Distance to the site's neighbours and change in volume per atom for a set of silver-doped crystals

The following table gathers calculated distance to the site's neighbours and change in volume per atom for 9 silver-doped crystals. The calculations were performed in VASP at the PBEsol level.

```
crystal   crystal structure                      defect  mean distance to neighbours (Å)  change in volume (%)
Ca2ZnP2              I4/mmm  Ag-doped, cell of 25 atoms                           2.7380                 −2.58
CdHg2S3                P3m1  Ag-doped, cell of 24 atoms                           2.4649                 −1.48
Cd2HgTe3               P3m1  Ag-doped, cell of 24 atoms                           2.7248                 −1.47
Hg2TeS                 P3m1  Ag-doped, cell of 36 atoms                           2.6318                 −1.14
MgPbSe2                R-3m  Ag-doped, cell of 28 atoms                           2.8084                 −0.56
PtIr                   R-3m  Ag-doped, cell of 32 atoms                           2.7575                  0.22
MgS               NiAs type  Ag-doped, cell of 36 atoms                           2.6428                  0.28
Hg2Pt                P4/mmm  Ag-doped, cell of 24 atoms                           2.8306                  0.51
PdTe              NiAs type  Ag-doped, cell of 32 atoms                           2.8506                  0.92
```

In most cases, the crystal with the larger change in volume per atom of a given pair is also the one with the larger distance to the site's neighbours. Compare Ag-doped Hg2TeS with Ag-doped Ca2ZnP2: the change in volume per atom is larger for Ag-doped Hg2TeS (−1.14 %, against −2.58 %), whereas the distance to the site's neighbours is smaller (2.6318 Å, against 2.7380 Å).

Those crystals that contain sulfur, 3 in number, average 2.5798 Å in distance to the site's neighbours, whereas the rest average 2.7850 Å. The distance to the site's neighbours ranges from 2.4649 Å for Ag-doped CdHg2S3 to 2.8506 Å for Ag-doped PdTe.